We start with 16 crystals of three elements. Their mean nearest-neighbour distance and density were calculated with SevenNet-0 in SevenNet 0.13.0, and the table shows the results. The mean atomic mass, by contrast, is not a result of the calculations. It can be found from the formula.

| crystal | structure | mean atomic mass (u) | mean nearest-neighbour distance (Å) | density (g/cm³) |
|---|---|---|---|---|
| Sc2AlN3 | Immm | 26 | 2.130 | 4.16 |
| MnFe7Pt8 | Cmmm | 125 | 2.630 | 14.85 |
| Nb3SbO10 | Cm | 40 | 1.924 | 4.48 |
| Ta3W2N5 | P-6m2 | 98 | 2.205 | 15.25 |
| NiCu2Pt | P3m1 | 95 | 2.547 | 12.34 |
| Si5Ge2Pb | R3m | 62 | 2.409 | 4.34 |
| Al2GaNi2 | P3m1 | 48 | 2.433 | 5.78 |
| AlInS3 | R3c | 48 | 2.445 | 3.98 |
| YInO3 | R3c | 50 | 2.179 | 5.92 |
| VSnS4 | Cmmm | 50 | 2.400 | 3.90 |
| Al7GaN8 | Pmm2 | 23 | 1.907 | 3.57 |
| Ga5Co2Ru3 | R-3m | 77 | 2.518 | 9.62 |
| Cu2SiO4 | I4_1/amd | 31 | 1.737 | 4.69 |
| Fe3CoB4 | Pm | 34 | 1.953 | 7.09 |
| NaInO | half-Heusler | 51 | 2.649 | 4.46 |
| ScBiO3 | R3m | 60 | 2.072 | 6.66 |

If you sort the table by mean nearest-neighbour distance, you will find that a larger mean nearest-neighbour distance generally means a higher mean atomic mass. NaInO and Ta3W2N5 are an example that does not fit. Although the mean nearest-neighbour distance of NaInO is larger (2.649 Å, versus 2.205 Å for Ta3W2N5), its mean atomic mass is lower (51 u, versus 98 u). Comparing Al2GaNi2 with ScBiO3 gives another counterexample. The mean nearest-neighbour distance of Al2GaNi2, at 2.433 Å, is larger than the 2.072 Å of ScBiO3, whereas its mean atomic mass, at 48 u, is lower than the 60 u found for ScBiO3. MnFe7Pt8 and NaInO have nearly the same mean nearest-neighbour distance, 2.630 Å and 2.649 Å, but clearly different values of mean atomic mass: 125 u and 51 u.